**Calculated volume per atom, formation energy and density, crystals that contain oxygen**

The following table holds volume per atom, formation energy and density of 11 crystals that contain oxygen, as computed with MACE-MPA-0 in MACE 0.3.16. The mean atomic mass is not a calculated result. It follows directly from the formula.

```
crystal             mean atomic mass (u)  volume per atom (Å³)  formation energy (eV/atom)  density (g/cm³)
ZnAl4CdO8 (C2/m)                    29.6                  10.4                      −2.508             4.72
Li2GeO3 (Cmc2_1)                    22.4                  11.1                      −2.109             3.34
LuNbSiGeO8 (I-4m2)                  41.4                  11.6                      −2.767             5.92
CsTi2BiO6 (P4/mmm)                  53.4                  12.8                      −2.412             6.92
ZrGe3Sn2O9 (Cmmm)                   46.0                  14.1                      −1.590             5.43
Hg3SiO5 (P4/nmm)                    78.9                  14.4                      −1.178             9.06
Sr4TiSnO8 (C2/m)                    46.1                  14.6                      −2.864             5.23
ScSbO3 (R3m)                        42.9                  15.4                      −2.555             4.63
Ba3Zr2O7 (I4/mmm)                   58.9                  16.7                      −3.273             5.85
MgHg5O6 (Cm)                        93.6                  17.4                      −0.713             8.93
La2Se2O (P2_1/c)                    90.4                  24.7                      −2.639             6.07
```

We see a general tendency for a higher mean atomic mass to go with a larger volume per atom. Not every pair follows the pattern. For CsTi2BiO6 and ScSbO3, the mean atomic masses are 53.4 u and 42.9 u, so CsTi2BiO6 has the higher mean atomic mass, yet the volumes per atom are 12.8 Å³ and 15.4 Å³, and the volume per atom of CsTi2BiO6 is the smaller one. The 3 crystals that contain germanium have a mean volume per atom of 12.3 Å³. The others average 15.8 Å³.